Table of Fermi velocity and mean nearest-neighbour distance for crystals that contain rhodium

We calculate the Fermi velocity and mean nearest-neighbour distance of 8 crystals that contain rhodium with LDA, using GPAW, and collect the results in the table below.

| crystal | structure | mean Fermi velocity (×10⁵ m/s) | mean nearest-neighbour distance (Å) |
|---|---|---|---|
| Rh2Sb | antifluorite | 7.219 | 2.566 |
| NbRh3 | Cu3Au type | 5.417 | 2.703 |
| AlRh | NiAs type | 5.156 | 2.542 |
| PtRh | R-3m | 4.474 | 2.700 |
| MnRh | CsCl type | 4.460 | 2.563 |
| Cu3Rh | Cmmm | 3.978 | 2.539 |
| FeRh | CsCl type | 2.930 | 2.542 |
| CoRh | Cmmm | 2.807 | 2.495 |

The mean nearest-neighbour distance is largest for NbRh3, at 2.703 Å, and smallest for CoRh, at 2.495 Å. As the mean nearest-neighbour distance rises, the Fermi velocity tends to rise too. Compare MnRh and AlRh: the mean nearest-neighbour distance is 2.563 Å for MnRh and 2.542 Å for AlRh, while the Fermi velocity is 4.460 ×10⁵ m/s and 5.156 ×10⁵ m/s. So MnRh has the larger mean nearest-neighbour distance but a lower Fermi velocity. A similar mean nearest-neighbour distance does not guarantee a similar Fermi velocity: Rh2Sb and MnRh have 2.566 Å and 2.563 Å, but 7.219 ×10⁵ m/s and 4.460 ×10⁵ m/s.